Calculated density of states near the Fermi level and defect formation energy of point defects in crystals that contain palladium

We calculated the density of states near the Fermi level and defect formation energy of 8 point defects in crystals that contain palladium with PBE+D3(BJ) in VASP, and the table summarizes the results.

| crystal | crystal structure | defect | DOS within 0.4 eV of the Fermi level (states/eV per atom) | defect formation energy (eV) |
|---|---|---|---|---|
| TaNbPdS6 | Cm | H interstitial, cell of 28 atoms | 0.184 | 0.026 |
| PdPtTe2S2 | Pm | S-on-Te antisite (9-fold site), cell of 24 atoms | 0.337 | 0.114 |
| PdBi2 | I4/mmm | Bi vacancy, −1.2% biaxial strain in the (001) plane, cell of 26 atoms | 0.370 | 0.884 |
| PdAs2 | I4/mmm | As interstitial, cell of 28 atoms | 0.400 | 1.251 |
| Pd2Te2SeS | P3m1 | Pd vacancy (next to 6 Te), cell of 35 atoms | 0.477 | 1.681 |
| AlPd4RuI2 | I4/mmm | I vacancy, cell of 31 atoms | 0.755 | 2.201 |
| Nb2PdS3O3 | Cm | O vacancy (site 2 of 3), cell of 26 atoms | 0.161 | 2.913 |
| Ta2PdS6 | C2/m | Ta vacancy, cell of 26 atoms | 0.223 | 6.568 |

Looking at the defect formation energy column, the largest value is 6.568 eV for the Ta vacancy in Ta2PdS6 and the smallest is 0.026 eV for the H interstitial in TaNbPdS6. We see no clear trend connecting the density of states near the Fermi level to the defect formation energy here. For the defects, two points apply: they are neutral, and their energies are for atoms exchanged with the pure elements.